## Results for crystals of space group P2_1/c: band gaps

The table lists the band gaps of 10 crystals of space group P2_1/c, calculated with WC in GPAW. The crystal structures were relaxed beforehand with a different method, r2SCAN. The mean atomic mass is given for reference. It comes from the formula, not from the calculations.

| crystal | mean atomic mass (u) | band gap (eV) |
|---|---|---|
| NaBO2 | 16.4 | 4.5 |
| NaHSeO4 | 23.9 | 3.8 |
| NaTeHO4 | 30.8 | 2.5 |
| CaMg2WO6 | 36.9 | 3.0 |
| Ca3WO6 | 40.0 | 3.2 |
| GeSnO4 | 42.6 | 0.9 |
| SiPb2Se4 | 108.3 | 1.7 |
| IrAs2 | 114.0 | 0.8 |
| Pt5Se4 | 143.5 | 0.0 |
| IrBi2 | 203.4 | 0.0 |

The band gap and the mean atomic mass tend to move in opposite directions. Where the band gap is larger, the mean atomic mass is mostly lower. The tendency does not hold for Ca3WO6 and NaTeHO4. Although Ca3WO6 has the larger band gap, 3.2 eV against 2.5 eV, its mean atomic mass of 40.0 u is higher than the 30.8 u of NaTeHO4. Mean band gap: 3.0 eV for the 6 crystals that contain oxygen, 0.6 eV for the rest.